Work function, mean nearest-neighbour distance and density of states near the Fermi level of films with (111) faces

This table presents the work function, mean nearest-neighbour distance and density of states near the Fermi level of 12 films with (111) faces. The values were computed with PBEsol using Quantum ESPRESSO.

| crystal | crystal structure | film | work function (eV) | mean nearest-neighbour distance (Å) | DOS within 0.2 eV of the Fermi level (states/eV per atom) |
|---|---|---|---|---|---|
| Sc(111) | – | 8 Å, Sc at the surface | 3.563 | 3.1372 | 2.4 |
| CuAu3(111) | Cu3Au type | 9.2 Å | 5.127 | 2.7459 | 0.2 |
| AgPd(111) | – | 9 Å, Ag at the surface | 4.796 | 2.7384 | 0.8 |
| MgScPt2(111) | – | 8 Å, Pt at the surface | 3.787 | 2.7312 | 0.8 |
| Pd2Ir3(111) | – | 11 Å, Pd at the surface | 5.154 | 2.6827 | 1.0 |
| Rh(111) | fcc | 19.7 Å | 5.298 | 2.6578 | 1.4 |
| Ir(111) | fcc | 6.6 Å | 5.500 | 2.6576 | 1.3 |
| Cu2Ru3(111) | – | 11 Å, Cu at the surface | 4.845 | 2.6175 | 0.9 |
| Ru(111) | fcc | 8.7 Å | 5.066 | 2.5849 | 1.6 |
| Mo(111) | bcc | 7.2 Å | 4.195 | 2.5671 | 0.9 |
| Fe(111) | bcc | 9.7 Å | 4.088 | 2.3579 | 1.1 |
| Cr(111) | bcc | 11.4 Å | 4.213 | 2.3247 | 1.0 |

At the upper end of the range of mean nearest-neighbour distances stands Sc(111) with 3.1372 Å, and at the lower end Cr(111) with 2.3247 Å. No clear relation between the density of states near the Fermi level and the mean nearest-neighbour distance appears in this table.